Using Quantum ESPRESSO 7.5 with PBEsol, the minimum direct gap, volume per atom and formation energy were calculated for 8 crystals of space group I4/m, and the results are collected in the table below. The column with the mean atomic mass follows from the formula alone and is not a calculated result.

| crystal | minimum direct gap (eV) | volume per atom (Å³) | formation energy (eV/atom) | mean atomic mass (u) |
|---|---|---|---|---|
| Sr2HfSnO6 | 4.19 | 13.36 | −2.919 | 57 |
| Sr2TaGaO6 | 4.17 | 12.18 | −2.874 | 52 |
| Sr2ZrHfO6 | 3.98 | 13.60 | −3.438 | 54 |
| Sr2MgWO6 | 3.06 | 12.27 | −2.849 | 48 |
| Ca2ZrTiO6 | 2.93 | 11.97 | −3.278 | 32 |
| Sr2HfTiO6 | 2.82 | 12.62 | −3.370 | 50 |
| HfPbO3 | 2.25 | 16.64 | −2.550 | 87 |
| In2Te5 | 0.81 | 33.03 | −0.194 | 124 |

- When the crystals are compared, those with a larger volume per atom usually also show a higher mean atomic mass, though there may be exceptions.
- Sr2ZrHfO6 and Sr2HfSnO6 go against this tendency. Sr2ZrHfO6 has the larger volume per atom of the two (13.60 Å³ against 13.36 Å³), but its mean atomic mass (54 u) is lower than that of Sr2HfSnO6 (57 u).
- Among these crystals, the volume per atom is largest for In2Te5 (33.03 Å³) and smallest for Ca2ZrTiO6 (11.97 Å³).
- If the table is split, the 5 crystals that contain strontium give a mean volume per atom of 12.81 Å³, and the remaining crystals give 20.55 Å³.